**Point defects in crystals that contain silicon: calculated maximum shift of a host atom and outward shift of the neighbours**

The following table gives calculated maximum shift of a host atom and outward shift of the neighbours for 7 point defects in crystals that contain silicon. The calculations used Tersoff and were carried out in LAMMPS.

| crystal | crystal structure | defect | max. shift of a host atom (Å) | mean outward shift of neighbours (Å) |
|---|---|---|---|---|
| Si7Ge3 | C2 | Ge vacancy (site 2 of 2), cell of 39 atoms | 0.209 | 0.193 |
| Si7Ge | P-43m | Ge-on-Si antisite (next to 1 Ge and 3 Si), cell of 32 atoms | 0.034 | 0.034 |
| SiGe3 | R-3m | Ge-on-Si antisite, +1% biaxial strain in the (0001) plane, cell of 32 atoms | 0.038 | 0.032 |
| SiO2 | P6_322 | O vacancy (site 2 of 2), cell of 35 atoms | 0.465 | −0.392 |
| Si2Ge5 | C2/m | Si vacancy (next to 3 Ge and 1 Si), cell of 27 atoms | 1.139 | −0.461 |
| Si9Ge | R3m | Si vacancy (site 7 of 9), cell of 39 atoms | 2.526 | −0.622 |
| Si2Ge | P3m1 | Ge vacancy (site 2 of 2), cell of 23 atoms | 2.551 | −0.660 |

Of the crystals listed, the Ge vacancy in Si7Ge3 has the largest outward shift of the neighbours (0.193 Å) and the Ge vacancy in Si2Ge has the smallest outward shift of the neighbours (−0.660 Å). Sorting by maximum shift of a host atom and by outward shift of the neighbours gives broadly opposite orders, since crystals with a larger maximum shift of a host atom tend to have a smaller outward shift of the neighbours. A counterexample: the Ge vacancy in Si7Ge3 (maximum shift of a host atom 0.209 Å, outward shift of the neighbours 0.193 Å) and the Ge-on-Si antisite in Si7Ge (maximum shift of a host atom 0.034 Å, outward shift of the neighbours 0.034 Å). The maximum shift of a host atom of the Ge vacancy in Si7Ge3 is larger, yet its outward shift of the neighbours is larger.